Data for crystals of space group Pm: band gaps

The following table contains calculated values of the band gaps for 7 crystals of space group Pm. The calculations were carried out in VASP with MS2. The structures used here were obtained beforehand by relaxation with LDA. The mean atomic mass is included for reference. It is obtained from the formula, not from the calculations.

```
crystal,band gap (eV),mean atomic mass (u)
Cu5AgSn2,0.000,83
AlGa5Sb6,0.625,92
AlInAsP,1.256,62
AlInBiP,0.000,95
AlIn5Sb6,0.382,111
FeCo2NiB4,0.000,34
AlGa2In3Sb6,0.302,103
```

The mean atomic mass and the band gap do not appear to be related in any clear way here.